# The minimum direct gaps of crystals that contain gallium

For 16 crystals that contain gallium I calculated the minimum direct gaps with r2SCAN, running the calculations in VASP. The results are in the table that follows. For the structures themselves I relied on a prior relaxation with LDA. The mean atomic mass is given by the formula and does not depend on the calculations.

\begin{tabular}{lrrr}
\hline
crystal & structure & mean atomic mass (u) & minimum direct gap (eV) \\
\hline
GaIn7As8 & Pm & 92 & 0.2 \\
GaIn5N6 & P31m & 61 & 0.4 \\
AlGaIn2As4 & R3m & 78 & 0.5 \\
Cs4VGaP4 & I222 & 78 & 0.5 \\
GaTlSe2 & I4/mcm & 108 & 0.6 \\
AlGa4As5 & Cm & 68 & 1.4 \\
GaAl3As4 & Cm & 56 & 1.6 \\
Al7GaAs8 & Pm & 54 & 1.8 \\
YScGaN3 & P3m1 & 41 & 2.2 \\
MgGaInO4 & R3m & 39 & 3.1 \\
Al2Ga2InN5 & R3m & 38 & 3.1 \\
Al2GaN3 & P6\_3mc & 28 & 3.9 \\
GaTlF4 & I-4m2 & 58 & 4.7 \\
KGaF4 & I-4m2 & 31 & 6.3 \\
RbGaF4 & I-4m2 & 39 & 6.5 \\
CsGaF4 & I-4m2 & 46 & 6.7 \\
\hline
\end{tabular}

The minimum direct gap ranges from 0.2 eV for GaIn7As8 to 6.7 eV for CsGaF4. A higher mean atomic mass usually goes with a smaller minimum direct gap here.

GaTlF4 and YScGaN3 go against this: with 58 u against 41 u, GaTlF4 has the higher mean atomic mass, while its minimum direct gap (4.7 eV) is larger than that of YScGaN3 (2.2 eV). For KGaF4 6.3 eV, RbGaF4 6.5 eV, CsGaF4 6.7 eV, where one element is replaced by the next heavier member of its group, the minimum direct gap goes up every time. Of the crystals in the table, 4 contain fluorine. Their mean minimum direct gap is 6.0 eV, while the others average 1.6 eV.